## Calculated shear modulus, density of states near the Fermi level, band gap and transverse speed of sound of crystals of space group Immm that contain silicon

The table below lists the shear modulus, density of states near the Fermi level, band gap and transverse speed of sound of 7 crystals of space group Immm that contain silicon, as calculated with PBEsol in VASP 6.6.1.

| crystal | shear modulus (GPa) | DOS within 0.2 eV of the Fermi level (states/eV per atom) | band gap (eV) | transverse speed of sound (km/s) |
|---|---|---|---|---|
| NbWSi2 | 78.69 | 0.55 | 0.0 | 2.904 |
| Hf2AlSi2 | 87.27 | 0.40 | 0.0 | 3.131 |
| TiNbSi2 | 70.00 | 0.49 | 0.0 | 3.567 |
| Ca3Al2Si2 | 37.08 | 0.29 | 0.0 | 4.021 |
| Zr2AlSi2 | 84.89 | 0.44 | 0.0 | 4.034 |
| Nb2NiSi2 | 133.82 | 0.29 | 0.0 | 4.327 |
| Sc2AlSi2 | 70.80 | 0.50 | 0.0 | 4.603 |

In these data the density of states near the Fermi level shows no consistent dependence on the shear modulus. Of all the entries, Nb2NiSi2 shows the highest shear modulus (133.82 GPa) and Ca3Al2Si2 the lowest (37.08 GPa).